Calculated gap between filled and empty levels and defect formation energy for point defects in crystals that contain magnesium

I ran r2SCAN calculations in VASP for 11 point defects in crystals that contain magnesium, and the table collects their gap between filled and empty levels and defect formation energy.

| crystal | crystal structure | defect | gap between filled and empty levels (eV) | defect formation energy (eV) |
|---|---|---|---|---|
| Mg2ZnCdO4 | Cm | Cd-on-Zn antisite (site 2 of 2), cell of 32 atoms | 1.89 | 0.91 |
| MgMnCr4Se8 | F-43m | Se vacancy (next to 3 Cr and 1 Mn), cell of 27 atoms | 0.00 | 3.36 |
| MgZn3F8 | Immm | F vacancy (site 1 of 3), cell of 35 atoms | 0.43 | 6.14 |
| MgCdS2 | R-3m | Mg vacancy, cell of 27 atoms | 0.00 | 5.47 |
| Sr2MgWO6 | I4/m | Mg vacancy, cell of 39 atoms | 0.00 | 10.14 |
| Na4Mg4Sb3P | Cm | Sb-on-P antisite, cell of 48 atoms | 1.05 | 0.00 |
| MgZn2Se3 | P3m1 | Zn-on-Mg antisite, cell of 24 atoms | 2.02 | 1.20 |
| MgZnO2 | Cm | Zn interstitial, cell of 37 atoms | 0.75 | 4.56 |
| MgZnCdTe3 | P3m1 | Zn-on-Mg antisite (site 2 of 2), cell of 48 atoms | 1.50 | 1.05 |
| MgS | P3m1 | Mg vacancy (site 6 of 8), cell of 63 atoms | 0.46 | 6.32 |
| MgZn2CdO4 | R3m | Cd vacancy, cell of 31 atoms | 0.03 | 4.84 |

As a rule, the larger the gap between filled and empty levels, the lower the defect formation energy, although the trend is not strict. One case against the trend: for the Mg vacancy in MgS the gap between filled and empty levels is 0.46 eV and the defect formation energy is 6.32 eV, for the Se vacancy in MgMnCr4Se8 the gap between filled and empty levels is 0.00 eV and the defect formation energy is 3.36 eV. The larger gap between filled and empty levels here comes with the higher defect formation energy. Mean gap between filled and empty levels: 1.10 eV for the 6 crystals that contain zinc, 0.30 eV for all others. For the defects, I used the neutral state and the pure elements as the source and sink of atoms.